### Crystals that contain manganese: calculated degree of spin polarisation near the Fermi level, Fermi velocity and density of states near the Fermi level

Calculated values of the degree of spin polarisation near the Fermi level, Fermi velocity and density of states near the Fermi level for 11 crystals that contain manganese are summarized below. The calculations used LDA as implemented in FLEUR. The calculations start from structures that had been relaxed with PBEsol. Only the mean atomic mass is not a computed quantity here, as it is determined by the formula.

```
crystal                degree of spin polarisation (%)  mean Fermi velocity (×10⁵ m/s)  mean atomic mass (u)  DOS within 0.2 eV of the Fermi level (states/eV per atom)
Mn2CrAl (Heusler)                                 40.4                             2.4                 47.21                                                       0.83
MnCo2Si (Heusler)                                 58.8                             4.2                 50.22                                                       0.38
MnAl2Ru (P4/mmm)                                  49.9                             3.7                 52.49                                                       0.64
MnFe2Co (P2/m)                                     5.4                             2.1                 56.39                                                       1.56
MnCo (CsCl type)                                  77.8                             2.7                 56.94                                                       1.06
MnGaCo2 (Heusler)                                 82.3                             1.8                 60.63                                                       0.55
MnRh2Si (Heusler)                                 10.2                             3.5                 72.21                                                       0.55
Nb2MnFe (P4/mmm)                                  43.2                             3.2                 74.15                                                       0.84
MnCoPb (half-Heusler)                             55.4                             2.6                107.02                                                       1.01
MnGaPt2 (Heusler)                                 21.3                             5.6                128.71                                                       0.55
BaMnAu2 (P4/mmm)                                  43.1                             4.6                146.55                                                       0.68
```

For these crystals, knowing the degree of spin polarisation near the Fermi level says little about the Fermi velocity.